# Estimated Vickers hardness and Poisson's ratio of crystals of space group I-4m2

The table lists estimated Vickers hardness and Poisson's ratio for 16 crystals of space group I-4m2. All values were calculated with PBEsol in Quantum ESPRESSO.

```
crystal     estimated Vickers hardness (GPa)  Poisson's ratio
GaIn2P3                                  5.6           0.2779
Al2GaAs3                                 6.1           0.2608
Al2BSb2As                                6.1           0.2618
AlGa2As3                                 6.3           0.2534
Al2GaSbAs2                               5.4           0.2654
In2BAsP2                                 4.9           0.3213
In3AsP2                                  4.6           0.2974
Ga2InN3                                 12.3           0.2902
AlGa2N3                                 16.5           0.2629
Ga2InSb2P                                4.2           0.2858
AlGa2P3                                  7.6           0.2543
AlIn2P3                                  5.4           0.2873
Al2BAs2P                                 8.2           0.2535
GaB2P3                                  15.2           0.1971
AlB2AsP2                                13.4           0.2098
Al3SbAs2                                 5.3           0.2707
```

A higher Poisson's ratio mostly goes with a lower estimated Vickers hardness here. Compare Ga2InN3 (Poisson's ratio 0.2902, estimated Vickers hardness 12.3 GPa) with Al2GaSbAs2 (Poisson's ratio 0.2654, estimated Vickers hardness 5.4 GPa). Ga2InN3 has the higher Poisson's ratio, yet the higher estimated Vickers hardness.

The Poisson's ratio decreases at each step down the group: AlGa2N3 0.2629, AlGa2P3 0.2543, AlGa2As3 0.2534. Of all entries, In2BAsP2 has the highest Poisson's ratio (0.3213) and GaB2P3 the lowest (0.1971). Averaged over the 6 crystals that contain indium, the Poisson's ratio is 0.2933. Over the remaining crystals it is 0.2490.